### Bulk modulus, mean nearest-neighbour distance and shear modulus for crystals that contain zinc

This table collects calculated bulk modulus, mean nearest-neighbour distance and shear modulus for 19 crystals that contain zinc, obtained with PET-OMAD-S as implemented in UPET.

| crystal | structure | bulk modulus (GPa) | mean nearest-neighbour distance (Å) | shear modulus (GPa) |
|---|---|---|---|---|
| ZnHgSiS4 | I-4 | 41 | 2.2299 | 22 |
| Y2Zn2AuPt | P4mm | 96 | 2.8408 | 26 |
| ScZn2Au | Heusler | 111 | 2.7349 | 42 |
| Zn2Cd3Hg5Te10 | P1 | 42 | 2.7422 | 14 |
| Na2Zn3Te4 | P-43m | 32 | 2.7659 | 7 |
| ZnCd3Te2Se2 | Cmm2 | 47 | 2.5863 | 16 |
| SrCaZnWO6 | Pc | 145 | 2.0334 | 58 |
| Mg3ZnO4 | Cmmm | 171 | 2.1049 | 107 |
| MgZn2Se3 | P3m1 | 56 | 2.4570 | 22 |
| Zn3CdTe3Se | R3m | 49 | 2.5618 | 21 |
| CaZn2Ge2 | P4/nmm | 67 | 2.6190 | 18 |
| Sc2ZnS4 | spinel | 79 | 2.3952 | 38 |
| Zn3Pt4Si3 | P2/m | 157 | 2.4399 | 50 |
| Zn3Ag5 | Amm2 | 110 | 2.7678 | 29 |
| CaZn2Ga2 | P4/nmm | 60 | 2.6229 | 31 |
| Zn3Cu7Au2 | P321 | 137 | 2.5847 | 36 |
| ZnHg2SeS2 | P1 | 60 | 2.4136 | 19 |
| Mg3ZnO4 | R-3m | 173 | 2.1090 | 106 |
| Y3ZnAg2 | P-3m1 | 67 | 3.0553 | 28 |

There is a tendency for the shear modulus to be higher where the bulk modulus is higher. Compared with ZnHgSiS4, CaZn2Ge2 has the higher bulk modulus (67 GPa against 41 GPa), but its shear modulus, 18 GPa, is lower than the 22 GPa of ZnHgSiS4. A mean bulk modulus of 163 GPa holds for the 3 crystals that contain oxygen, against 76 GPa for all others.